# Effective hole mass and band gap of crystals of space group I-4

The table below lists the effective hole mass and band gap of 6 crystals of space group I-4, calculated with vdW-DF-C09 in SIESTA. We did not relax the structures with the same method: that step was done with PBEsol. No calculation was needed for the mean atomic mass, which is given by the formula.

```
crystal    hole mass (mₑ)  band gap (eV)  mean atomic mass (u)
Li3InH8N4           2.388           1.27                 12.48
Li3TlH8N4           2.770           1.71                 18.08
Mg2SiSnN4           1.062           2.27                 31.43
YTaSi2O8            1.502           3.36                 37.83
YTaSiGeO8           1.553           3.40                 41.55
AlCuGeSe4           0.290           1.02                 68.43
```

As a rule, the effective hole mass tends to be smaller where the mean atomic mass is higher. Against the tendency, the effective hole mass of YTaSiGeO8 is larger than that of Mg2SiSnN4 (1.553 mₑ against 1.062 mₑ), even though YTaSiGeO8 has the higher mean atomic mass (41.55 u against 31.43 u). For the 3 entries that contain nitrogen, the effective hole mass averages 2.073 mₑ. The remaining entries average 1.115 mₑ.